**Overview of the net spin moment per atom and band gap of crystals that contain chromium**

For 7 crystals that contain chromium, I calculated the net spin moment per atom and band gap with WC as implemented in GPAW. The results are collected in the following table. I took the geometries from a prior relaxation with r2SCAN. I derived the mean atomic mass from the chemical formula, not from the calculations.

\begin{tabular}{lrrr}
\hline
crystal & net moment per atom (μB) & band gap (eV) & mean atomic mass (u) \\
\hline
CrRh3 (Cu3Au type) & 0.3 & 0.00 & 90.2 \\
CrAuO2 (R-3m) & 0.8 & 0.59 & 70.2 \\
HfTiCr2N2 (Pm) & 0.2 & 0.00 & 59.7 \\
CrAgO2 (R-3m) & 0.8 & 0.42 & 48.0 \\
CuCrO2 (R-3m) & 0.8 & 1.01 & 36.9 \\
Ti2CrN3 (P-3m1) & 0.4 & 0.00 & 31.6 \\
CrO2 (P4\_2/mnm) & 0.7 & 0.00 & 28.0 \\
\hline
\end{tabular}

There is a general tendency for the band gap to be larger when the net spin moment per atom is larger. The 4 crystals that contain oxygen have a mean net spin moment per atom of 0.8 μB, compared with 0.3 μB for the others.